Maximum shift of a host atom and outward shift of the neighbours across a set of point defects in crystals that contain yttrium

For this exercise we calculated the maximum shift of a host atom and outward shift of the neighbours of 12 point defects in crystals that contain yttrium with PBEsol, using GPAW 26.7.0, and collected the results in the table.

```
crystal    crystal structure                                                                       defect  max. shift of a host atom (Å)  mean outward shift of neighbours (Å)
YSe                   I4/mmm           Y vacancy, −2% biaxial strain in the (001) plane, cell of 31 atoms                           0.10                                 -0.09
YGa3              Cu3Au type                                           Ga-on-Y antisite, cell of 32 atoms                           0.07                                 -0.07
YNbBe2Si2              P-3m1  Be-on-Si antisite, +2% biaxial strain in the (0001) plane, cell of 24 atoms                           0.07                                 -0.05
YScTa2O8                  P2                           O vacancy (next to 2 Ta and 1 Y), cell of 23 atoms                           0.11                                 -0.04
YAl2             cubic Laves                                                 Al vacancy, cell of 23 atoms                           0.04                                 -0.03
YAs                rock salt                                                  Y vacancy, cell of 31 atoms                           0.03                                  0.01
YZn3P3              P6_3/mmc                                                  Y vacancy, cell of 41 atoms                           0.56                                  0.02
YB2C2                 P4/mbm                                                  B vacancy, cell of 39 atoms                           0.21                                  0.09
YCI                        –                                           Y vacancy, sheet, cell of 23 atoms                           0.21                                  0.12
Y2ZnS4                spinel                                           Y-on-Zn antisite, cell of 28 atoms                           0.17                                  0.17
YAl3O6                    R3                                   Al vacancy (site 2 of 3), cell of 39 atoms                           0.33                                  0.21
YNbO4                   P2_1                                                 Nb vacancy, cell of 23 atoms                           1.52                                  0.39
```

Of the crystals in the table, the Nb vacancy in YNbO4 has the largest outward shift of the neighbours, 0.39 Å, and the Y vacancy in YSe has the smallest, -0.09 Å. Crystals with a larger maximum shift of a host atom mostly have a larger outward shift of the neighbours as well, although this is a tendency rather than a strict rule. The tendency does not hold for the Y vacancy in YSe and the Y vacancy in YAs. The maximum shift of a host atom of the Y vacancy in YSe is larger, 0.10 Å against 0.03 Å, but its outward shift of the neighbours, -0.09 Å, is smaller than that of the Y vacancy in YAs, 0.01 Å. Another case that goes against the trend involves the Y vacancy in YZn3P3 and the Y-on-Zn antisite in Y2ZnS4. Although the maximum shift of a host atom of the Y vacancy in YZn3P3 (0.56 Å) is larger than that of the Y-on-Zn antisite in Y2ZnS4 (0.17 Å), the outward shift of the neighbours of the Y vacancy in YZn3P3 (0.02 Å) is smaller than that of the Y-on-Zn antisite in Y2ZnS4 (0.17 Å).